The table lists the lattice parameter a and density of 10 crystals of space group R-3m that contain arsenic, calculated with PBE in Quantum ESPRESSO 7.5. Unlike the other columns, the mean atomic mass is derived from the formula rather than calculated.

| crystal | a (Å) | density (g/cm³) | mean atomic mass (u) |
|---|---|---|---|
| LiAsO2 | 3.152 | 4.3 | 28 |
| KAsO2 | 3.325 | 4.1 | 37 |
| Al6As2C3 | 3.550 | 3.4 | 32 |
| Al2AsP | 3.638 | 3.8 | 40 |
| MgSiAs2 | 3.671 | 4.4 | 51 |
| Cd2AsCl | 4.154 | 5.6 | 84 |
| Cd2AsBr | 4.182 | 6.1 | 95 |
| Ti2InFe4As | 4.185 | 8.2 | 64 |
| Cd2AsI | 4.236 | 6.3 | 107 |
| Hf2InFe4As | 4.336 | 11.2 | 96 |

The lattice parameter a spans from 3.152 Å for LiAsO2 to 4.336 Å for Hf2InFe4As. A higher mean atomic mass is, in most cases, accompanied by a larger lattice parameter a. KAsO2 departs from this trend. Its mean atomic mass is higher than that of Al6As2C3 (37 u against 32 u), yet its lattice parameter a is smaller (3.325 Å against 3.550 Å).